Formation energy and c-axis product of resistivity and mean free path of crystals of three elements

The formation energy and c-axis product of resistivity and mean free path in this table came from r2SCAN calculations run in the unnamed plane-wave code, one for each of the 15 crystals of three elements.

```
crystal   structure  formation energy (eV/atom)  c-axis product of resistivity and mean free path (×10⁻¹⁶ Ω m²)
Ti2CN          R-3m                      −1.535                                                           9.184
BaNi2As2     I4/mmm                      −0.754                                                          29.473
AlWN2          P3m1                      −0.733                                                           7.796
Ta2VC3        P-3m1                      −0.664                                                           9.882
AlRh2Mo      P4/mmm                      −0.655                                                          15.501
LaMg2Ge2      P-3m1                      −0.573                                                          16.310
LaAl2Sb2      P-3m1                      −0.401                                                          23.688
Al2CuRu3     P4/mmm                      −0.297                                                           8.820
NbVB           P3m1                      −0.244                                                          14.776
AlRu3Mo2     P4/mmm                      −0.207                                                          14.082
Rh2WMo       P4/mmm                      −0.173                                                           9.099
Ti2AlAg        P3m1                      −0.096                                                         161.321
AgAu2Sn      P4/mmm                      −0.040                                                          11.681
TaNbGe2       P-6m2                       0.215                                                           8.191
AlCu2Ag       P-6m2                       0.223                                                           8.675
```

Knowing the formation energy of a crystal in this set told us little about its c-axis product of resistivity and mean free path. When we split the table, the 3 crystals that contain silver averaged a c-axis product of resistivity and mean free path of 60.559 ×10⁻¹⁶ Ω m² and the rest one of 13.900 ×10⁻¹⁶ Ω m². For c-axis product of resistivity and mean free path, the range ran from 7.796 ×10⁻¹⁶ Ω m² for AlWN2 up to 161.321 ×10⁻¹⁶ Ω m² for Ti2AlAg.